## Point defects in crystals that contain oxygen: calculated distance to the site's neighbours, maximum atomic spin moment and change in volume per atom

The following table reports the distance to the site's neighbours, maximum atomic spin moment and change in volume per atom of 10 point defects in crystals that contain oxygen. All values were computed at the PBE level with VASP 6.6.1.

| crystal | crystal structure | defect | mean distance to neighbours (Å) | max. spin moment of an atom (μB) | change in volume (%) |
|---|---|---|---|---|---|
| MgZn3Cd2O6 | R3 | Cu-doped, cell of 24 atoms | 2.00 | 0.595 | -2.78 |
| ZrTiPb2O6 | Pmm2 | 25% Bi | 2.67 | 0.396 | -2.14 |
| MgZnGe2O6 | R3 | 12.5% Ga | 2.01 | 0.076 | 0.33 |
| Mg6ZnO7 | R-3m | 4.76% N | 2.16 | 0.470 | 0.72 |
| SiSn3O8 | Cmmm | N-doped, cell of 24 atoms | 2.04 | 0.575 | 0.97 |
| Ca2SiCO6 | R32 | 12.5% Na | 2.49 | 0.098 | 1.49 |
| HfTi3O8 | Cmmm | Nb-doped, cell of 24 atoms | 2.00 | 0.199 | 1.75 |
| HfGeO4 | Cmmm | 25% N | 2.07 | 0.529 | 3.02 |
| Y2Si2O7 | C2/m | 25% Ga | 1.84 | 0.223 | 3.72 |
| SrRuO3 | Imma | 8.33% Cl | 2.34 | 1.284 | 5.89 |

A comparison of the change in volume per atom with the maximum atomic spin moment reveals no clear trend for the crystals listed. The largest maximum atomic spin moment in the table is that of SrRuO3 with 8.33% Cl, at 1.284 μB, whereas MgZnGe2O6 with 12.5% Ga, at 0.076 μB, has the smallest.